Here are 16 crystals of three elements with their Debye temperature, Young's modulus and density of states near the Fermi level. Every value comes from an r2SCAN calculation run in VASP 6.6.1.

| crystal | elastic Debye temperature (K) | Young's modulus (GPa) | DOS within 0.2 eV of the Fermi level (states/eV per atom) |
|---|---|---|---|
| HfTaC2 (P4/mmm) | 585.90 | 534.53 | 0.25 |
| Hf3VC4 (Pm-3m) | 604.26 | 470.25 | 0.30 |
| TaMo3C4 (Pm-3m) | 642.75 | 468.45 | 0.52 |
| Ta2WB6 (R-3m) | 612.10 | 463.58 | 0.34 |
| YB2C2 (P4/mbm) | 825.68 | 314.68 | 0.17 |
| Al4RhRu3 (Im-3m) | 535.29 | 299.77 | 0.65 |
| BaGeO3 (cubic perovskite) | 596.07 | 296.51 | 0.14 |
| AlInO3 (cubic perovskite) | 621.42 | 265.26 | 0.16 |
| SrWO3 (cubic perovskite) | 452.50 | 221.69 | 0.33 |
| Hf2TeN2 (P-3m1) | 358.84 | 201.45 | 0.09 |
| BaPbO3 (cubic perovskite) | 386.52 | 177.68 | 0.23 |
| Sc3AlO (Pm-3m) | 570.10 | 170.45 | 0.66 |
| Rh3Ge2Se2 (R-3m) | 336.60 | 149.53 | 0.37 |
| CuPd2Sn (P4/mmm) | 292.03 | 135.84 | 0.39 |
| KFeF3 (cubic perovskite) | 444.09 | 98.16 | 0.79 |
| CsGaCl3 (cubic perovskite) | 229.64 | 42.24 | 0.17 |

- No crystal in the table exceeds the Young's modulus of HfTaC2, at 534.53 GPa, and none falls below that of CsGaCl3, at 42.24 GPa.
- Look down the table and a trend appears: crystals whose Young's modulus is higher usually have a Debye temperature that is higher.
- The trend does not hold for HfTaC2 and YB2C2. With 534.53 GPa against 314.68 GPa, HfTaC2 is the one whose Young's modulus is higher, but its Debye temperature is lower (585.90 K against 825.68 K).
- Hf3VC4 and AlInO3 break the pattern too: Hf3VC4 has the higher Young's modulus (470.25 GPa against 265.26 GPa), yet its Debye temperature is lower than that of AlInO3 (604.26 K against 621.42 K).
- Split the table in two. The 3 crystals that contain tantalum average 488.85 GPa in Young's modulus, the others 218.73 GPa.